Band gaps for a set of crystals that contain aluminium

Please find below the band gaps of 10 crystals that contain aluminium, which I calculated with HSE06 in the unnamed plane-wave code. For the structures themselves, I relied on an earlier relaxation with PBEsol. The mean atomic mass is simply derived from the formula and is not a calculated result.

| crystal | mean atomic mass (u) | band gap (eV) |
|---|---|---|
| YAl3B2N6 (P3m1) | 22.96 | 0.00 |
| Sc4AlN5 (I4/m) | 27.68 | 1.29 |
| AlCuO2 (R3m) | 30.63 | 0.00 |
| AlGa2InO6 (Cm) | 37.72 | 4.00 |
| AlGa4SbAs2P2 (Cm) | 63.94 | 1.50 |
| Al3InSbAs3 (Cm) | 67.79 | 1.41 |
| Al2Ga4SbAs5 (Pm) | 69.10 | 1.08 |
| ScAlIn4As4N2 (P3m1) | 71.58 | 0.00 |
| AlGaInAs3 (Imm2) | 72.72 | 1.33 |
| TaAlCoIr (P4mm) | 114.77 | 0.00 |

The mean band gap is 1.98 eV for the 4 crystals that contain gallium, against 0.45 eV for the rest. There is no evident connection between the band gap and the mean atomic mass among these crystals.